Minimum direct gaps for a set of crystals that contain arsenic

The table lists the minimum direct gaps of 12 crystals that contain arsenic, calculated with PBE0 in VASP. The calculations start from structures that had already been relaxed with LDA. Mean atomic masses are given for reference. They follow from the chemical formulas and are not results of the calculations.

```
crystal	structure	mean atomic mass (u)	minimum direct gap (eV)
Al3AsP2	P3m1	36.3	4.04
AlAs	Pa-3	51.0	1.77
Al4Sb2AsP	I-4	57.2	2.49
Ga3AsP2	P3m1	57.7	3.04
Al2InBAs4	Pm	59.9	1.93
Ga3As2P	P3m1	65.0	2.56
Ga2InAs3	Imm2	79.8	1.83
Ga3SbAs2	P3m1	80.1	1.20
In3AsP2	P3m1	80.2	1.86
GaInAs2	P-4m2	83.6	1.54
GaInAs2	P3m1	83.6	1.47
InAs	wurtzite	94.9	1.27
```

Among these crystals, the minimum direct gap is largest for Al3AsP2 and smallest for Ga3SbAs2, at 4.04 eV and 1.20 eV respectively. Crystals with a larger minimum direct gap tend to have a lower mean atomic mass. Ga3As2P and AlAs go against this tendency. The minimum direct gap of Ga3As2P is larger (2.56 eV against 1.77 eV), while its mean atomic mass is higher: 65.0 u against 51.0 u. The same holds for GaInAs2 (P-4m2) and Ga3SbAs2: although GaInAs2 (P-4m2) has a larger minimum direct gap, 1.54 eV compared with 1.20 eV, its mean atomic mass (83.6 u) is higher than that of Ga3SbAs2 (80.1 u). Along Al3AsP2 4.04 eV, Ga3AsP2 3.04 eV, In3AsP2 1.86 eV, one element changes down a single group, and each step brings a smaller value of the minimum direct gap. On average, the minimum direct gap is 2.80 eV for the 5 crystals that contain phosphorus and 1.57 eV for the rest.